Computed minimum direct gap, surface energy and electron affinity of films that contain gallium

The following 9 films that contain gallium were calculated with PBE in VASP. The table gives their minimum direct gap, surface energy and electron affinity.

| crystal | crystal structure | film | minimum direct gap (eV) | surface energy (J/m²) | electron affinity (eV) |
|---|---|---|---|---|---|
| AlGa2Sb3(11-20) | P3m1 | 8.8 Å | 0.98 | 0.470 | 3.91 |
| Ga4SbAsP2(11-20) | R3m | 10.2 Å | 0.81 | 0.496 | 4.15 |
| Ga3AlN4(010) | Cm | 8.0 Å | 1.81 | 1.781 | 3.93 |
| Ga2In3P5(100) | I-4m2 | 4.1 Å | 1.38 | 0.489 | 3.94 |
| Ga3InP4(11-20) | P3m1 | 7.9 Å | 1.85 | 0.544 | 3.76 |
| CsGaS2(001) | C2/c | 5.5 Å | 2.79 | 0.309 | 2.19 |
| Al2GaAs3(100) | I-4m2 | 6.1 Å | 0.69 | 0.706 | 4.90 |
| GaAlN2(010) | Cm | 6.3 Å | 2.18 | 1.894 | 3.66 |
| GaAlP2(100) | P-4m2 | 13.6 Å | 1.46 | 0.825 | 4.46 |

In general, a larger electron affinity goes with a smaller minimum direct gap in this table. One exception is GaAlP2(100) compared with AlGa2Sb3(11-20). Its electron affinity of 4.46 eV exceeds the 3.91 eV of AlGa2Sb3(11-20), while its minimum direct gap of 1.46 eV is larger than the 0.98 eV of AlGa2Sb3(11-20). Across the table, Al2GaAs3(100) is at the top end of the electron affinity range with 4.90 eV, and CsGaS2(001) is at the bottom end with 2.19 eV. Of the crystals listed, 5 contain aluminium. Their mean electron affinity is 4.17 eV, while the others average 3.51 eV.